### Crystals of three elements: density of states near the Fermi level and net spin moment per atom

The table below lists the density of states near the Fermi level and net spin moment per atom of 10 crystals of three elements, all calculated with PBE in VASP 6.6.1.

| crystal | structure | DOS within 0.2 eV of the Fermi level (states/eV per atom) | net moment per atom (μB) |
|---|---|---|---|
| IrSnO4 | Cmmm | 0.452 | 0.088 |
| Al3Co2Ni | P-3m1 | 0.454 | 0.195 |
| Mg2MnB6 | C2/m | 0.299 | 0.299 |
| CoNiRu2 | Pmmm | 1.294 | 0.345 |
| MnGaGe | P4/nmm | 0.589 | 0.658 |
| Mn3FeAs4 | Pm | 0.642 | 0.690 |
| FeRh2Sb | I4/mmm | 0.733 | 0.842 |
| Cr2GaCo | Heusler | 1.128 | 1.435 |
| FeNiO2 | P4/mmm | 1.002 | 1.500 |
| Mn3Fe2Ni5 | P4/mmm | 0.945 | 1.988 |

As a rule of thumb for this table, the density of states near the Fermi level is higher in crystals whose net spin moment per atom is larger. Not every pair fits. FeRh2Sb has a net spin moment per atom of 0.842 μB and CoNiRu2 one of 0.345 μB, so the net spin moment per atom of FeRh2Sb is larger, but the density of states near the Fermi level of FeRh2Sb is lower: 0.733 states/eV per atom, compared with 1.294 states/eV per atom for CoNiRu2. Of the crystals in the table, Mn3Fe2Ni5 has the largest net spin moment per atom, at 1.988 μB, and IrSnO4 has the smallest net spin moment per atom, at 0.088 μB. Among the crystals that contain iron, 4 in all, the mean net spin moment per atom is 1.255 μB, while the remaining crystals average 0.503 μB.